**Computed mean nearest-neighbour distance, formation energy and maximum zone-centre phonon frequency without LO shift of crystals that contain zinc**

The table lists 13 crystals that contain zinc together with their mean nearest-neighbour distance, formation energy and maximum zone-centre phonon frequency without LO shift, calculated with SevenNet-0 in SevenNet.

```
crystal       structure  mean nearest-neighbour distance (Å)  formation energy (eV/atom)  max. phonon at Γ, no LO shift (cm⁻¹)
La2ZnNiSb4        P-4m2                                2.950                     -0.7442                                159.40
Mg2ZnCd3Se6        P2/m                                2.643                     -0.6929                                259.99
La2ZnSi3Ge3        Amm2                                2.596                     -0.3934                                330.73
ZnCrFeHg           P4mm                                2.576                      0.2862                                193.03
ZnCrInFe           P4mm                                2.541                      0.2129                                189.32
ZnPtSi2           P-3m1                                2.484                     -0.2786                                268.79
ZnAg2GeSe2S2       Fmm2                                2.402                     -0.3466                                309.23
MgZn2Cd3O6         P3m1                                2.064                     -1.4115                                547.90
ScZnInO4            R3m                                2.055                     -2.2240                                584.62
ZrZnO3              R3c                                2.039                     -2.5297                                698.25
Mg3Zn4CdO8           Pm                                2.005                     -1.8567                                551.12
Na2ZnGeO4        C222_1                                1.934                     -1.7533                                736.17
ZnBe3SeO3            Pm                                1.746                     -1.7933                                810.04
```

The largest mean nearest-neighbour distance in the table belongs to La2ZnNiSb4, with 2.950 Å, and the smallest to ZnBe3SeO3, with 1.746 Å. Crystals with a larger mean nearest-neighbour distance tend to have a lower maximum zone-centre phonon frequency without LO shift.

A counterexample is provided by Mg2ZnCd3Se6 and ZnCrInFe. The mean nearest-neighbour distance is 2.643 Å for Mg2ZnCd3Se6 and 2.541 Å for ZnCrInFe, so that of Mg2ZnCd3Se6 is larger. The maximum zone-centre phonon frequency without LO shift is 259.99 cm⁻¹ for Mg2ZnCd3Se6 and 189.32 cm⁻¹ for ZnCrInFe, so that of Mg2ZnCd3Se6 is higher. Likewise, La2ZnSi3Ge3 has a larger mean nearest-neighbour distance than ZnPtSi2, at 2.596 Å compared with 2.484 Å, but the maximum zone-centre phonon frequency without LO shift of La2ZnSi3Ge3 (330.73 cm⁻¹) is higher than that of ZnPtSi2 (268.79 cm⁻¹).